Below you will find 10 crystals that contain carbon with their minimum direct gap and mean nearest-neighbour distance, all of them computed with RPBE in VASP.

| crystal | structure | minimum direct gap (eV) | mean nearest-neighbour distance (Å) |
|---|---|---|---|
| SnC | P6_3mc | 0.58 | 2.22 |
| SnC | zinc blende | 0.51 | 2.22 |
| TiC | zinc blende | 0.51 | 2.06 |
| HfSiC2 | P3m1 | 0.88 | 2.00 |
| VGaC2 | P6_3mc | 1.06 | 1.93 |
| SiC | zinc blende | 4.51 | 1.90 |
| SiC | R3m | 3.24 | 1.90 |
| SiC3 | P-4m2 | 1.83 | 1.71 |
| SiCO4 | P-3m1 | 1.41 | 1.47 |
| SnC2O6 | C222 | 2.04 | 1.46 |

Crystals with a larger mean nearest-neighbour distance mostly have a smaller minimum direct gap. SiC (zinc blende) and SiCO4 go against this. The mean nearest-neighbour distance of SiC (zinc blende) is larger (1.90 Å against 1.47 Å), but its minimum direct gap is larger than that of SiCO4 (4.51 eV against 1.41 eV). VGaC2 and SiC (zinc blende) are a useful pair here: almost the same mean nearest-neighbour distance (1.93 Å versus 1.90 Å), but a clearly different minimum direct gap (1.06 eV versus 4.51 eV).